**Calculated minimum direct gaps of crystals that contain aluminium**

This table holds calculated minimum direct gaps for 11 crystals that contain aluminium. The method is vdW-DF-cx, and the program is SIESTA. The structures used here were relaxed with PBE+D3(BJ) in advance. The mean atomic mass is not a calculated result. It follows from the formula. These calculations do not show whether all of these crystals can be made. Some exist only on paper.

```json
[
  {"crystal": "AlB7N8 (P-6m2)", "minimum direct gap (eV)": 3.228, "mean atomic mass (u)": 13.4},
  {"crystal": "AlB3N4 (Imm2)", "minimum direct gap (eV)": 2.761, "mean atomic mass (u)": 14.4},
  {"crystal": "AlB3N4 (Pmm2)", "minimum direct gap (eV)": 2.745, "mean atomic mass (u)": 14.4},
  {"crystal": "Al3B5N8 (Pm)", "minimum direct gap (eV)": 2.006, "mean atomic mass (u)": 15.4},
  {"crystal": "AlGa3B2N6 (P-6m2)", "minimum direct gap (eV)": 1.684, "mean atomic mass (u)": 28.5},
  {"crystal": "AlB3PN3 (Pmm2)", "minimum direct gap (eV)": 1.550, "mean atomic mass (u)": 16.6},
  {"crystal": "AlInSe3 (Cm)", "minimum direct gap (eV)": 1.293, "mean atomic mass (u)": 75.7},
  {"crystal": "Al8Te3Se3S2 (P3m1)", "minimum direct gap (eV)": 1.255, "mean atomic mass (u)": 56.2},
  {"crystal": "Al3Ga5Se8 (P3m1)", "minimum direct gap (eV)": 1.243, "mean atomic mass (u)": 66.3},
  {"crystal": "Al3B3As2N4 (Amm2)", "minimum direct gap (eV)": 1.078, "mean atomic mass (u)": 26.6},
  {"crystal": "AlGa7P8 (P-6m2)", "minimum direct gap (eV)": 0.200, "mean atomic mass (u)": 47.7}
]
```

The minimum direct gap is largest for AlB7N8, at 3.228 eV, and smallest for AlGa7P8, at 0.200 eV. By and large, the crystals with the higher mean atomic mass are those with the smaller minimum direct gap. AlInSe3 and Al3B3As2N4 break the pattern. The mean atomic mass of AlInSe3 is higher (75.7 u against 26.6 u), but its minimum direct gap is larger (1.293 eV against 1.078 eV). A further exception is Al3Ga5Se8 against AlGa7P8: its mean atomic mass is higher (66.3 u against 47.7 u), but its minimum direct gap is larger (1.243 eV against 0.200 eV).